**Overview of distance to the site's neighbours, gap between filled and empty levels and substitution energy in nickel-doped crystals**

The table below lists the distance to the site's neighbours, gap between filled and empty levels and substitution energy of 10 nickel-doped crystals, all calculated with r2SCAN in VASP.

```json
[
  {"crystal": "C", "crystal structure": "diamond", "defect": "Ni-doped, cell of 54 atoms", "mean distance to neighbours (Å)": 1.76, "gap between filled and empty levels (eV)": 0.00, "substitution energy (eV)": 7.6},
  {"crystal": "LiZnP", "crystal structure": "half-Heusler", "defect": "Ni-doped, cell of 48 atoms", "mean distance to neighbours (Å)": 2.40, "gap between filled and empty levels (eV)": 0.00, "substitution energy (eV)": 2.3},
  {"crystal": "MgZnO2", "crystal structure": "P3m1", "defect": "Ni-doped, cell of 36 atoms", "mean distance to neighbours (Å)": 1.98, "gap between filled and empty levels (eV)": 0.00, "substitution energy (eV)": 2.2},
  {"crystal": "MgCuP", "crystal structure": "Pnma", "defect": "Ni-doped, cell of 24 atoms", "mean distance to neighbours (Å)": 2.38, "gap between filled and empty levels (eV)": 0.00, "substitution energy (eV)": -0.3},
  {"crystal": "BiFeO3", "crystal structure": "R3c", "defect": "Ni-doped, cell of 30 atoms", "mean distance to neighbours (Å)": 2.04, "gap between filled and empty levels (eV)": 0.00, "substitution energy (eV)": 2.0},
  {"crystal": "Li3AlGa2O6", "crystal structure": "C2/m", "defect": "Ni-doped, cell of 48 atoms", "mean distance to neighbours (Å)": 2.19, "gap between filled and empty levels (eV)": 0.31, "substitution energy (eV)": 4.6},
  {"crystal": "PbS", "crystal structure": "rock salt", "defect": "Ni-doped, cell of 32 atoms", "mean distance to neighbours (Å)": 2.93, "gap between filled and empty levels (eV)": 0.40, "substitution energy (eV)": 1.5},
  {"crystal": "SiS2", "crystal structure": "I-42d", "defect": "Ni-doped, cell of 24 atoms", "mean distance to neighbours (Å)": 2.15, "gap between filled and empty levels (eV)": 0.50, "substitution energy (eV)": 3.1},
  {"crystal": "ZrO2", "crystal structure": "P2_1/c", "defect": "Ni-doped, cell of 24 atoms", "mean distance to neighbours (Å)": 2.09, "gap between filled and empty levels (eV)": 1.24, "substitution energy (eV)": 10.5},
  {"crystal": "NaFeO2", "crystal structure": "P4_12_12", "defect": "Ni-doped, cell of 32 atoms", "mean distance to neighbours (Å)": 1.84, "gap between filled and empty levels (eV)": 1.51, "substitution energy (eV)": 2.1}
]
```

Knowing the gap between filled and empty levels of a crystal in this table tells one little about its substitution energy.

Defect energies here are for neutral defects, with atoms exchanged with the pure elements.